**Table of density, lattice parameter a and band gap for crystals of space group P6_3mc that contain carbon**

For 8 crystals of space group P6_3mc that contain carbon, the density, lattice parameter a and band gap were calculated with r2SCAN+D3(BJ) using VASP, and the results are given in the following table. The column of mean atomic mass followed from the formula alone and was not part of the calculated results.

| crystal | density (g/cm³) | a (Å) | mean atomic mass (u) | band gap (eV) |
|---|---|---|---|---|
| GeSiC2 | 4.670 | 3.1507 | 31 | 2.7 |
| TaSbC2 | 7.356 | 3.3776 | 82 | 0.0 |
| VBiC2 | 6.898 | 3.3443 | 71 | 0.2 |
| SiPbC2 | 7.620 | 3.3933 | 65 | 0.9 |
| NbBiC2 | 7.098 | 3.4629 | 81 | 0.6 |
| NbSbC2 | 5.413 | 3.3799 | 60 | 0.0 |
| TaBiC2 | 8.990 | 3.4594 | 103 | 1.0 |
| SiSnC2 | 5.435 | 3.3197 | 43 | 1.9 |

The largest lattice parameter a in the table was that of NbBiC2 (3.4629 Å), and the smallest was that of GeSiC2 (3.1507 Å). The density and the lattice parameter a generally rose together: a higher density mostly went with a larger lattice parameter a. Compared with NbSbC2, VBiC2 had a higher density, 6.898 g/cm³ against 5.413 g/cm³, and yet a smaller lattice parameter a, 3.3443 Å against 3.3799 Å, contrary to the tendency. Along the series VBiC2 3.3443 Å, NbBiC2 3.4629 Å, TaBiC2 3.4594 Å, steps down the group did not all move the lattice parameter a in the same direction.